For 9 crystals of four elements, we calculated the minimum direct gaps with PBE+D3(BJ), using GPAW. The results are collected in the table that follows. These calculations start from structures that had already been relaxed, using PBE rather than the method applied here. Unlike the other columns, the mean atomic mass requires no calculation of the crystal. The formula alone fixes it.

```
crystal      structure  mean atomic mass (u)  minimum direct gap (eV)
Cs2CaZnBr6       Fm-3m                    85                     2.50
K2Hg3Ge2S8          C2                    72                     2.06
Na6BrClO2       P4/mmm                    29                     1.97
Cs2ZnSnBr6        I4/m                    93                     1.88
KLaSn2O6        P4/mmm                    51                     1.71
Cs2SnPbBr6      P4/mmm                   107                     1.06
Mg2Zn2TeSe3       P3m1                    68                     0.70
AlGa5In2N8        P3m1                    45                     0.54
Cs2Sn2I3Cl3       Pmmm                    99                     0.32
```

- There is no evident pattern connecting the minimum direct gap with the mean atomic mass among these crystals.
- Of the crystals in the table, 4 contain bromine. Their mean minimum direct gap is 1.85 eV, against 1.07 eV for the others.
- The largest minimum direct gap belongs to Cs2CaZnBr6 (2.50 eV), while Cs2Sn2I3Cl3 has the smallest (0.32 eV).